Listed are 15 crystals that contain germanium. For each, mean nearest-neighbour distance and density were calculated with PBE, using VASP 6.6.1. Volumes from PBE tend to be slightly above measured values, so the densities are slightly low. Whether each crystal can be synthesised is not determined by calculations of this kind, and some of them are hypothetical.

\begin{tabular}{lrrr}
\hline
crystal & structure & mean nearest-neighbour distance (Å) & density (g/cm³) \\
\hline
Pt6SiGe3 & C2/m & 2.5784 & 14.5 \\
Pt2Ir2SiGe3 & Pm & 2.4703 & 13.3 \\
Pt7IrSi6Ge2 & Pm & 2.4398 & 12.5 \\
WSiGe & Pm & 2.6359 & 10.8 \\
ZrHfGe2 & Immm & 2.7557 & 9.0 \\
Mo2SiGe3 & Pm & 2.5849 & 7.8 \\
Ni8Si7Ge & R3 & 2.3771 & 6.5 \\
Zr3TaGe2C2 & Cmm2 & 2.2167 & 6.3 \\
Ge2SnTe3 & Immm & 3.0207 & 6.1 \\
Zr2HfSi2GeN8 & Pm & 1.8610 & 5.0 \\
Si2GeSnN4 & I-4 & 1.9385 & 4.9 \\
Si3Ge2C3 & Cmm2 & 2.0209 & 4.1 \\
MgV2GeO8 & Amm2 & 1.7782 & 3.8 \\
Ti3GeS4O & P-6m2 & 2.2873 & 3.7 \\
SiGe2PbO8 & P3 & 1.7253 & 3.6 \\
\hline
\end{tabular}

The largest value of mean nearest-neighbour distance belongs to Ge2SnTe3 (3.0207 Å), the smallest to SiGe2PbO8 (1.7253 Å). Crystals with a larger mean nearest-neighbour distance tend to have a higher density. The tendency does not hold for Ge2SnTe3 compared with Pt7IrSi6Ge2. Although Ge2SnTe3 has the larger mean nearest-neighbour distance (3.0207 Å, against 2.4398 Å for Pt7IrSi6Ge2), its density of 6.1 g/cm³ is lower than the 12.5 g/cm³ of Pt7IrSi6Ge2.